The workflow computed lattice thermal conductivities at 300 K for 15 crystals that contain sulfur. It used PET-MAD-S 1.6+D3(BJ) as the method and UPET as the program. The results are collected in the following table. The mean atomic mass is not a calculated result. It follows directly from the chemical formula.

```
crystal              mean atomic mass (u)  lattice thermal conductivity at 300 K (W/(m K))
Be8SeS7 (F-43m)                        23                                             74.3
Na2S (antifluorite)                    26                                              9.2
Na8SeS3 (Pm-3m)                        30                                              5.3
Be8Se5S3 (I-4m2)                       35                                             61.1
Na8Se3S (Pm-3m)                        38                                              4.4
GaAsS4 (I-4)                           45                                              5.8
MgCdS2 (P3m1)                          50                                             13.1
InAsS4 (I-4)                           53                                              2.9
Zn2CdS3 (Imm2)                         57                                             11.4
CdZnS2 (P-4m2)                         60                                             13.4
SnS2 (CdI2 type)                       61                                             10.2
MoSeS (P6_3mc)                         69                                             36.8
MoSeS (P-6m2)                          69                                             46.0
Zn2CdHgS4 (R3m)                        72                                              1.2
TiPtSe2S2 (Cm)                         78                                              8.7
```

- Of all crystals in the table, Be8SeS7 has the highest lattice thermal conductivity at 300 K, with 74.3 W/(m K). Zn2CdHgS4 has the lowest, with 1.2 W/(m K).
- The lattice thermal conductivity at 300 K does not follow the mean atomic mass in any clear way here.
- Of the crystals in the table, 7 contain selenium. Their mean lattice thermal conductivity at 300 K is 33.8 W/(m K). For the rest the mean is 8.4 W/(m K).